### Crystals that contain sulfur, calculated volume per atom and band gap

Values of volume per atom and band gap for 15 crystals that contain sulfur follow. They were calculated with r2SCAN in the unnamed plane-wave code. Mean atomic masses follow from the formulas, not from the calculations.

```
crystal,structure,volume per atom (Å³),band gap (eV),mean atomic mass (u)
H6C2SO2,Cmcm,9.6,6.82,8.6
Mg2SO,P4/mmm,13.8,3.98,24.2
MgS,NiAs type,17.7,4.07,28.2
MgS,P6_3/mmc,21.1,3.65,28.2
CaS,rock salt,23.1,2.79,36.1
KTlS2O8,R32,14.1,2.69,36.3
ZnS,wurtzite,19.6,2.78,48.7
GeS,Cmcm,20.6,0.94,52.3
MoS2,P6_3/mmc,19.0,1.16,53.4
SrCuS2,P4/nmm,21.1,0.00,53.8
CdS,CsCl type,19.4,0.00,72.2
BaS,NiAs type,33.3,2.80,84.7
Ba2SeS,P4/mmm,35.0,2.46,96.4
WS,zinc blende,25.9,0.00,108.0
PbS,R3m,26.7,0.71,119.6
```

A larger volume per atom tends to go with a higher mean atomic mass, with some exceptions. Compared with CdS, CaS has the larger volume per atom (23.1 Å³ against 19.4 Å³), yet its mean atomic mass of 36.1 u is lower than the 72.2 u of CdS. Of all entries, Ba2SeS has the largest volume per atom and H6C2SO2 the smallest volume per atom, at 35.0 Å³ and 9.6 Å³.